The following table holds the electron affinity and ionisation energy of 8 films that contain nitrogen. The values come from calculations in VASP 6.6.1 with PW91. The structures used here come from a prior relaxation with PBEsol.

| crystal | crystal structure | film | electron affinity (eV) | ionisation energy (eV) |
|---|---|---|---|---|
| Ge2SiN4(010) | P2_1/m | 7.6 Å | 4.99 | 5.96 |
| Si3N4(0001) | P6_3/m | 4.4 Å | 4.62 | 5.88 |
| InAlN2(110) | I-42d | 6.6 Å | 4.28 | 5.29 |
| AlB2N3(100) | I-4m2 | 4.1 Å | 5.19 | 5.26 |
| ScInN2(11-20) | P3m1 | 7.1 Å | 3.28 | 4.63 |
| ScN(001) | rock salt | 8.9 Å | 3.49 | 3.52 |
| YScN2(010) | C2/m | 8.3 Å | 2.66 | 2.94 |
| Sc2AlN3(100) | Cmc2_1 | 16.0 Å | 1.84 | 2.73 |

Across the table, the ionisation energy mostly increases with the electron affinity. AlB2N3(100) and Si3N4(0001) depart from this tendency. The electron affinity of AlB2N3(100) is larger (5.19 eV against 4.62 eV), but its ionisation energy is lower (5.26 eV against 5.88 eV).